## A computational survey of lattice parameter a and maximum atomic spin moment in crystals with the cubic perovskite structure that contain fluorine

I calculated the lattice parameter a and maximum atomic spin moment of 13 crystals with the cubic perovskite structure that contain fluorine with PBEsol in VASP 6.6.1 and list the results in the table below. Note on the mass column: these values follow from the formulas and were not computed.

| crystal | mean atomic mass (u) | a (Å) | max. spin moment of an atom (μB) |
|---|---|---|---|
| CsMnF3 | 48.97 | 4.3006 | 4.6 |
| RbMnF3 | 39.48 | 4.2083 | 4.5 |
| MnTlF3 | 63.26 | 4.2075 | 4.5 |
| NaMnF3 | 26.98 | 4.1147 | 4.5 |
| LiMnF3 | 23.77 | 4.0930 | 4.4 |
| MnAgF3 | 43.96 | 4.0714 | 4.3 |
| KCrF3 | 29.62 | 4.1232 | 3.7 |
| RbFeF3 | 39.66 | 4.1345 | 3.5 |
| KVF3 | 29.41 | 4.1087 | 2.7 |
| RbCoF3 | 40.28 | 4.0764 | 2.5 |
| NiHgF3 | 63.26 | 3.9994 | 1.7 |
| VClF3 | 28.68 | 3.9189 | 1.7 |
| TiClF3 | 28.06 | 3.9518 | 0.5 |

At the upper end of the maximum atomic spin moment values lies CsMnF3 with 4.6 μB. At the lower end lies TiClF3 with 0.5 μB. I observe a tendency for the maximum atomic spin moment to increase along with the lattice parameter a, with some exceptions. Compare RbFeF3 and LiMnF3. The lattice parameter a of RbFeF3 is larger (4.1345 Å against 4.0930 Å), but its maximum atomic spin moment is smaller (3.5 μB against 4.4 μB), contrary to the tendency.